# Volume per atom and density of crystals of space group I4_1md that contain germanium

The following table contains calculated values: the volume per atom and density of 8 crystals of space group I4_1md that contain germanium, obtained with PBE in VASP. Unlike the other columns, the mean atomic mass is not calculated but taken from the formula.

\begin{tabular}{lrrr}
\hline
crystal & volume per atom (Å³) & mean atomic mass (u) & density (g/cm³) \\
\hline
SiGeO4 & 9.0 & 27.45 & 5.085 \\
GeSnO4 & 11.2 & 42.56 & 6.299 \\
HfGeO4 & 11.3 & 52.52 & 7.715 \\
GePbO4 & 12.3 & 57.30 & 7.742 \\
TaGe & 18.1 & 126.79 & 11.628 \\
YAlGe & 21.1 & 62.84 & 4.947 \\
NdAlGe & 22.9 & 81.28 & 5.898 \\
LaPtGe & 23.3 & 135.54 & 9.645 \\
\hline
\end{tabular}

The volume per atom is largest for LaPtGe, at 23.3 Å³, and smallest for SiGeO4, at 9.0 Å³. On the whole, the crystals with the larger volume per atom are also those with the higher mean atomic mass.

YAlGe and TaGe form an exception: with volume per atom values of 21.1 Å³ and 18.1 Å³, the mean atomic mass of YAlGe (62.84 u) is lower than that of TaGe (126.79 u). Although the volume per atom is almost equal for NdAlGe (22.9 Å³) and LaPtGe (23.3 Å³), the mean atomic mass differs markedly, at 81.28 u against 135.54 u. For the 4 crystals that contain oxygen, the volume per atom averages 10.9 Å³, against 21.4 Å³ for the other crystals.